For 18 crystals of space group P6/mmm, the table gives the volume per atom and density as calculated with PBE in VASP. The mean atomic mass is not computed but derived from the chemical formula.

| crystal | volume per atom (Å³) | mean atomic mass (u) | density (g/cm³) |
|---|---|---|---|
| Sc2SbP3 | 19.9 | 50.8 | 4.25 |
| SnCl | 28.0 | 77.1 | 4.57 |
| Ti2Ga3 | 25.7 | 61.0 | 3.94 |
| Al3BiO | 22.6 | 61.2 | 4.49 |
| YTiTe3 | 35.9 | 103.9 | 4.80 |
| TaZn2B3 | 10.9 | 57.4 | 8.75 |
| IrB6 | 8.8 | 36.7 | 6.91 |
| Cd3SeS2 | 24.7 | 80.1 | 5.39 |
| K3H | 64.0 | 29.6 | 0.77 |
| TiTa2 | 18.9 | 136.6 | 12.03 |
| PrAl3Mo2 | 19.2 | 69.0 | 5.97 |
| Au2Os | 16.9 | 194.7 | 19.14 |
| SnSb2C3 | 16.4 | 66.4 | 6.71 |
| Bi2Te5 | 36.0 | 150.9 | 6.96 |
| InAg2 | 20.3 | 110.2 | 9.03 |
| AlCo | 14.5 | 43.0 | 4.93 |
| LiF | 9.0 | 13.0 | 2.40 |
| NdPb2As3 | 27.1 | 130.6 | 8.00 |

Of all entries, Au2Os has the highest density and K3H the lowest density, with 19.14 g/cm³ and 0.77 g/cm³. Where the density is higher, the mean atomic mass is mostly higher as well. Against this tendency, TaZn2B3 has a higher density than YTiTe3 (8.75 g/cm³ and 4.80 g/cm³) and still a lower mean atomic mass (57.4 u and 103.9 u). Since density is mean atomic mass over volume per atom, the larger volume per atom of YTiTe3 (35.9 Å³, compared with 10.9 Å³ for TaZn2B3) outweighs its heavier atoms and makes it less dense. Volumes from PBE are typically slightly larger than measured ones, which makes the densities slightly too low.